The Fermi velocity, volume per atom and density of states near the Fermi level of the 8 crystals that contain tin in the following table are calculated values, obtained with PBEsol as implemented in Quantum ESPRESSO 7.5. Unlike the other columns, the mean atomic mass is derived from the formula rather than calculated.

```
crystal	mean Fermi velocity (×10⁵ m/s)	volume per atom (Å³)	DOS within 0.2 eV of the Fermi level (states/eV per atom)	mean atomic mass (u)
TiSnC2 (R-3m)	5.182	11.6	0.2	47.6
Sn2CO (R-3m)	6.163	14.5	0.4	66.4
LiPt2Sn (Heusler)	7.865	15.4	0.4	129.0
CuPtSn2 (P-3m1)	9.475	19.2	0.4	124.0
MgCdAuSn (F-43m)	10.234	20.6	0.5	113.1
CuSn2 (CdI2 type)	10.917	21.3	0.4	100.3
GeSn (I-4m2)	12.552	22.5	0.4	95.7
SnP (rock salt)	14.054	21.0	0.3	74.8
```

In general, a larger volume per atom goes along with a higher Fermi velocity in this set. CuSn2 and SnP go against this: CuSn2 has the larger volume per atom of the two (21.3 Å³ against 21.0 Å³), yet its Fermi velocity is lower (10.917 ×10⁵ m/s against 14.054 ×10⁵ m/s).

MgCdAuSn and SnP nearly match in volume per atom, at 20.6 Å³ and 21.0 Å³, but not in Fermi velocity, where they give 10.234 ×10⁵ m/s and 14.054 ×10⁵ m/s. Of all the crystals in the table, GeSn shows the largest volume per atom (22.5 Å³) and TiSnC2 the smallest (11.6 Å³).